Table of Poisson's ratio, volume per atom, bulk modulus and transverse speed of sound for crystals that contain zinc

The table lists the Poisson's ratio, volume per atom, bulk modulus and transverse speed of sound of 15 crystals that contain zinc, calculated with PBEsol in VASP 6.6.1.

```
crystal       structure  Poisson's ratio  volume per atom (Å³)  bulk modulus (GPa)  transverse speed of sound (km/s)
MgZnCd2Te4           Cm            0.345                 32.45                  42                              1.65
Zn5CdTe5S          P3m1            0.316                 27.43                  51                              1.95
Zn3CdTe2Se2        P3m1            0.327                 26.58                  52                              1.89
Mg3Zn3Te2Se4         Cm            0.342                 26.21                  50                              2.00
Zn2Cd2Se3S           Pm            0.345                 24.40                  60                              1.97
MgZnSe2              Cm            0.344                 24.27                  55                              2.13
Zn3CdSe4             Cm            0.329                 23.84                  60                              2.07
MgZn5Se6           P3m1            0.321                 23.00                  62                              2.25
Zn3BeSe4          P-43m            0.291                 20.94                  68                              2.54
Zn4TeSe3          Pm-3m            0.304                 19.50                  77                              2.29
CaZn2O3           I-4m2            0.403                 13.40                 117                              2.32
Zn2SnO4          spinel            0.368                 11.56                 167                              2.74
ZnTeO4             P2/c            0.309                 11.22                 141                              3.12
ZnCo3C            Pm-3m            0.283                 10.01                 248                              3.86
MgZnFeH6          F-43m            0.278                  6.76                  96                              3.47
```

- The highest bulk modulus belongs to ZnCo3C, the lowest to MgZnCd2Te4.
- Bulk modulus and volume per atom mostly move in opposite directions here.
- One exception: Zn2SnO4 has a higher bulk modulus than MgZnFeH6 (167 GPa against 96 GPa), while its volume per atom is larger (11.56 Å³ against 6.76 Å³).
- Mean bulk modulus: 142 GPa for the 3 crystals that contain oxygen, 77 GPa for the rest.